Calculated lattice parameter a and band gap of crystals of space group P-3m1 that contain bismuth

Lattice parameter a and band gap, calculated with r2SCAN+D3(BJ) in VASP, for 11 crystals of space group P-3m1 that contain bismuth. Values are below.

```
crystal     a (Å)  band gap (eV)
Bi4Sb2Se3  4.2985           0.59
Bi4As2Se3  4.1696           0.51
Bi2Se      4.2011           0.00
BaMg2Bi2   4.8560           1.05
CaMg2Bi2   4.7264           1.04
Bi4P2Se3   4.1096           0.51
Bi4SeS     4.1625           0.00
SrMg2Bi2   4.7898           1.14
Bi2Sb4Te9  4.3153           0.39
BiS        4.0935           0.00
BiSe       4.2142           0.00
```

Mean band gap for the 3 crystals that contain magnesium: 1.08 eV. For the rest: 0.25 eV. Trend: larger band gap, larger lattice parameter a. It holds for most rows, not all. Not all pairs follow. For Bi4P2Se3, band gap is 0.51 eV and lattice parameter a is 4.1096 Å. For BiSe, band gap is 0.00 eV and lattice parameter a is 4.2142 Å. So the larger band gap comes with the smaller lattice parameter a here.